### Effective electron mass and band gap of crystals that contain gallium

The numbers below are calculated, not measured. They give effective electron mass and band gap for 10 crystals that contain gallium, from revTPSS runs in VASP. I didn't relax the structures with the method used here. They had been relaxed with PBEsol beforehand. The mean atomic mass follows from the formula alone. The calculations don't give it.

```
crystal	electron mass (mₑ)	mean atomic mass (u)	band gap (eV)
Lu2AlGaO6 (C2/m)	0.36	54.26	3.7
AlGaIn2O6 (R3)	0.22	42.23	2.2
Ga3AlN4 (Amm2)	0.18	36.52	2.1
AlGaIn2O6 (Cm)	0.22	42.23	1.8
YAlGa2N4 (P-42m)	0.20	38.92	1.4
AlGaCu2O4 (P-3m1)	0.54	35.97	1.4
YAlGa2N4 (Pm)	0.17	38.92	1.3
Ga3InN4 (Amm2)	0.08	47.50	0.7
AlGa2SbP2 (I-4m2)	0.12	58.36	0.6
VGaO4 (Cmmm)	0.73	30.78	0.5
```

There is no clear trend between band gap and effective electron mass in these crystals.